# Comparison of outward shift of the neighbours and maximum shift of a host atom across point defects in crystals that contain gallium

This page collects the outward shift of the neighbours and maximum shift of a host atom of 16 point defects in crystals that contain gallium, as calculated with SevenNet-l3i5 in SevenNet 0.13.0.

| crystal | crystal structure | defect | mean outward shift of neighbours (Å) | max. shift of a host atom (Å) |
|---|---|---|---|---|
| Ga2InBi3 | P3m1 | In vacancy, cell of 23 atoms | −0.4 | 0.410 |
| GaInSbAs | R3m | Ga vacancy, cell of 27 atoms | −0.2 | 0.298 |
| ZnGaTlO4 | R3m | Ga-on-Tl antisite, cell of 28 atoms | −0.2 | 0.212 |
| GaCuSeS | Cc | S-on-Se antisite, +0.75% biaxial strain in the (001) plane, cell of 32 atoms | −0.1 | 0.157 |
| Mg2Al3GaO8 | Cm | O vacancy (site 6 of 6), cell of 55 atoms | 0.0 | 0.210 |
| GaInO3 | R-3 | O vacancy, cell of 39 atoms | 0.0 | 0.469 |
| Ga4AsP3 | R-3m | Ga-on-P antisite, cell of 32 atoms | 0.0 | 0.086 |
| Ga2InN3 | P3m1 | In vacancy (site 2 of 2), cell of 35 atoms | 0.1 | 0.274 |
| LiGa2Pd | Heusler | Pd-on-Ga antisite, cell of 32 atoms | 0.1 | 0.136 |
| Ga2InSb2As | P3m1 | As-on-Ga antisite (next to 4 Sb), cell of 24 atoms | 0.1 | 0.171 |
| Ga2Se3 | I4_1md | Se-on-Ga antisite, cell of 40 atoms | 0.1 | 0.410 |
| Al2Ga4InSb7 | R3m | In-on-Ga antisite (site 4 of 4), cell of 42 atoms | 0.1 | 0.147 |
| GaAlSb2 | P3m1 | Sb-on-Ga antisite (site 2 of 3), cell of 36 atoms | 0.2 | 0.275 |
| LuGaO3 | Cm | Lu vacancy (6-fold site), cell of 29 atoms | 0.2 | 0.453 |
| Al2GaN3 | Cm | Al vacancy (site 4 of 4), cell of 35 atoms | 0.2 | 0.329 |
| Al3Ga2InN6 | P3m1 | Ga vacancy (site 1 of 2), cell of 35 atoms | 0.3 | 0.340 |

Across these crystals, the maximum shift of a host atom and the outward shift of the neighbours do not appear to be related in any obvious way. Of all the entries, the O vacancy in GaInO3 comes out with the largest maximum shift of a host atom (0.469 Å) and the Ga-on-P antisite in Ga4AsP3 with the smallest maximum shift of a host atom (0.086 Å).